Table of volume per atom, band gap on the k-point mesh and maximum atomic spin moment for crystals that contain fluorine

The volume per atom, band gap on the k-point mesh and maximum atomic spin moment in this table were calculated for 13 crystals that contain fluorine with PBE+U. The calculations were run in VASP 6.6.1. A gap below 0.1 eV counts as zero.

| crystal | structure | volume per atom (Å³) | gap on the k-point mesh (eV) | max. spin moment of an atom (μB) |
|---|---|---|---|---|
| Cs2LiNi3F12 | C2/m | 14.7 | 1.14 | 1.1 |
| CaNi2F8 | I422 | 13.4 | 1.73 | 1.1 |
| Rb3CoF5 | P4/mbm | 20.7 | 3.14 | 2.7 |
| Rb2ZrCo3F12 | R-3m | 17.5 | 3.21 | 2.8 |
| Cs2KCo3F9 | P6_3/mmc | 15.9 | 3.03 | 2.8 |
| RbCrCdF6 | Imma | 17.4 | 3.73 | 2.9 |
| CrIn2F5 | Cmcm | 20.6 | 2.35 | 2.9 |
| CrCu3F6 | I4/mmm | 13.2 | 0.00 | 3.0 |
| LiTl2CoF6 | C2/c | 15.1 | 1.33 | 3.2 |
| BaTi2FeF11 | I4/m | 12.4 | 0.00 | 3.8 |
| KMnCuF6 | P-1 | 16.1 | 1.12 | 3.8 |
| MnTlO2F2 | C2/c | 15.2 | 1.55 | 3.9 |
| V3MnF14 | C2/m | 16.1 | 0.75 | 4.7 |

The volume per atom and the band gap on the k-point mesh tend to rise together: a larger volume per atom usually comes with a larger band gap on the k-point mesh. Not every pair follows the pattern. For V3MnF14 and CaNi2F8, the volumes per atom are 16.1 Å³ and 13.4 Å³, so V3MnF14 has the larger volume per atom, yet the band gaps on the k-point mesh are 0.75 eV and 1.73 eV, and the band gap on the k-point mesh of V3MnF14 is the smaller one. At 20.7 Å³, the volume per atom of Rb3CoF5 is the largest listed here. The smallest value, 12.4 Å³, is that of BaTi2FeF11.